A table of density of states near the Fermi level, density and band gap for crystals of space group P6_3mc

For 6 crystals of space group P6_3mc, we calculated the density of states near the Fermi level, density and band gap using vdW-DF-C09 as implemented in SIESTA, and the results are collected here.

| crystal | DOS within 0.2 eV of the Fermi level (states/eV per atom) | density (g/cm³) | band gap (eV) |
|---|---|---|---|
| SnTeSe | 0.6 | 6.4 | 0.000 |
| SrReO3 | 0.4 | 7.7 | 0.000 |
| TaSeS | 0.8 | 8.1 | 0.000 |
| BaReO3 | 0.5 | 8.3 | 0.000 |
| LuCuSn | 0.2 | 9.9 | 0.000 |
| TaNbCN | 0.3 | 11.3 | 0.000 |

The density is highest for TaNbCN (11.3 g/cm³) and lowest for SnTeSe (6.4 g/cm³). The density and the density of states near the Fermi level broadly move in opposite directions: where the density is higher, the density of states near the Fermi level is mostly lower. An exception appears for TaSeS and SnTeSe, where TaSeS has the higher density (8.1 g/cm³ against 6.4 g/cm³) but a higher density of states near the Fermi level (0.8 states/eV per atom against 0.6 states/eV per atom).